### The densities of states near the Fermi level of crystals that contain copper

This table brings together 6 crystals that contain copper and their densities of states near the Fermi level. The numbers come from LDA calculations run in GPAW with local orbitals. The structures used here come from an earlier relaxation with rev-vdW-DF2. We did not calculate the mean atomic mass. It is simply worked out from the chemical formula.

```json
[
  {"crystal": "CdCu2PbO4", "structure": "P4mm", "DOS within 0.2 eV of the Fermi level (states/eV per atom)": 0.30, "mean atomic mass (u)": 63.8},
  {"crystal": "CdCu2PbS4", "structure": "P4mm", "DOS within 0.2 eV of the Fermi level (states/eV per atom)": 0.47, "mean atomic mass (u)": 71.9},
  {"crystal": "CuSnS2", "structure": "P4mm", "DOS within 0.2 eV of the Fermi level (states/eV per atom)": 0.36, "mean atomic mass (u)": 61.6},
  {"crystal": "CdCu2PbSe4", "structure": "P4mm", "DOS within 0.2 eV of the Fermi level (states/eV per atom)": 0.46, "mean atomic mass (u)": 95.3},
  {"crystal": "Cu2Ge2TeSe3", "structure": "Pm", "DOS within 0.2 eV of the Fermi level (states/eV per atom)": 0.44, "mean atomic mass (u)": 79.6},
  {"crystal": "BeCu2SiC2", "structure": "P-6m2", "DOS within 0.2 eV of the Fermi level (states/eV per atom)": 0.23, "mean atomic mass (u)": 31.4}
]
```

As a rule of thumb, the density of states near the Fermi level tends to be higher where the mean atomic mass is higher. There are exceptions. Not every crystal fits, though. CdCu2PbO4 has a higher mean atomic mass than CuSnS2 (63.8 u against 61.6 u), yet a lower density of states near the Fermi level (0.30 states/eV per atom against 0.36 states/eV per atom). Looking down the density of states near the Fermi level column, the largest value belongs to CdCu2PbS4 (0.47 states/eV per atom) and the smallest to BeCu2SiC2 (0.23 states/eV per atom). With only one element changing down its group, the density of states near the Fermi level wanders up and down: CdCu2PbO4 0.30 states/eV per atom, CdCu2PbS4 0.47 states/eV per atom, CdCu2PbSe4 0.46 states/eV per atom.